Listed here are 12 crystals of three elements together with their volume per atom and density of states near the Fermi level, each obtained from an LDA calculation in GPAW.

| crystal | volume per atom (Å³) | DOS within 0.2 eV of the Fermi level (states/eV per atom) |
|---|---|---|
| TaNbAl6 (C2/m) | 15.27 | 0.133 |
| ScB2C2 (P4/mbm) | 8.62 | 0.167 |
| HgSnS2 (P4/mmm) | 21.14 | 0.228 |
| BaCu3O4 (Cmmm) | 14.28 | 0.373 |
| LiAl2Ir (Heusler) | 13.18 | 0.382 |
| CaCo2Ge2 (I4/mmm) | 15.22 | 0.443 |
| MnGaCo2 (Heusler) | 10.91 | 0.513 |
| TiNbSi2 (Pmmm) | 14.53 | 0.577 |
| ZrZnNi4 (F-43m) | 12.04 | 0.578 |
| Cu2IN (I-4m2) | 18.77 | 0.679 |
| HfAlNi2 (Heusler) | 13.25 | 0.694 |
| NiPtRu2 (P-6m2) | 12.85 | 1.203 |

No clear connection between the density of states near the Fermi level and the volume per atom can be seen among these crystals. The density of states near the Fermi level is highest for NiPtRu2 and lowest for TaNbAl6, with values of 1.203 states/eV per atom and 0.133 states/eV per atom.